### Crystals of two elements, calculated density and minimum optical phonon frequency

Listed below are the density and minimum optical phonon frequency of 11 crystals of two elements. All values were obtained from calculations with optB86b-vdW in VASP.

| crystal | structure | density (g/cm³) | min. optical phonon at Γ (cm⁻¹) |
|---|---|---|---|
| HfW2 | cubic Laves | 16.77 | 130.5 |
| ZnTe | P6_422 | 6.16 | 48.8 |
| Pd2Si | antifluorite | 8.65 | 186.4 |
| ThSn3 | Cu3Au type | 9.24 | 76.8 |
| ThBi | NiAs type | 10.61 | 80.3 |
| Mg3Bi2 | P-3m1 | 5.79 | 51.8 |
| LiIn | Fd-3m | 5.04 | 127.6 |
| NbP | I4_1md | 6.43 | 179.6 |
| NbB2 | P6/mmm | 6.87 | 420.4 |
| ScB2 | P6/mmm | 3.69 | 419.9 |
| LiPb | Fd-3m | 7.02 | 78.4 |

No consistent connection is found between the density and the minimum optical phonon frequency of the crystals listed. The lowest density is obtained for ScB2, with 3.69 g/cm³, and the highest for HfW2, with 16.77 g/cm³.